### Computed effective electron mass and band gap for crystals that contain titanium

For 6 crystals that contain titanium, the table gives effective electron mass and band gap as calculated with PBE+rVV10L in VASP 6.6.1. All structures come from an earlier relaxation with PBE, a different method. Only the formula is needed for the mean atomic mass, so this column is not a calculated result.

| crystal | structure | electron mass (mₑ) | mean atomic mass (u) | band gap (eV) |
|---|---|---|---|---|
| TiSnPb2O6 | P4mm | 0.5 | 67.70 | 2.07 |
| Ba2SrZrTi2O9 | Cmmm | 0.7 | 46.22 | 2.06 |
| Ba2SrHfTi2O9 | Cmmm | 0.7 | 52.03 | 2.09 |
| Ba4ZrHfTi2O12 | Amm2 | 0.8 | 55.34 | 2.36 |
| TiSnPb2O6 | R3m | 0.9 | 67.70 | 2.48 |
| CaTi2O5 | Pmmn | 1.3 | 26.98 | 2.99 |

Of the crystals in the table, CaTi2O5 has the largest effective electron mass, 1.3 mₑ, and TiSnPb2O6 (P4mm) the smallest effective electron mass, 0.5 mₑ. Crystals with a larger band gap mostly have a larger effective electron mass as well, though not without exceptions. TiSnPb2O6 (P4mm) runs against this: its band gap is larger than that of Ba2SrZrTi2O9 (2.07 eV against 2.06 eV), yet its effective electron mass, 0.5 mₑ, is smaller than the 0.7 mₑ of Ba2SrZrTi2O9.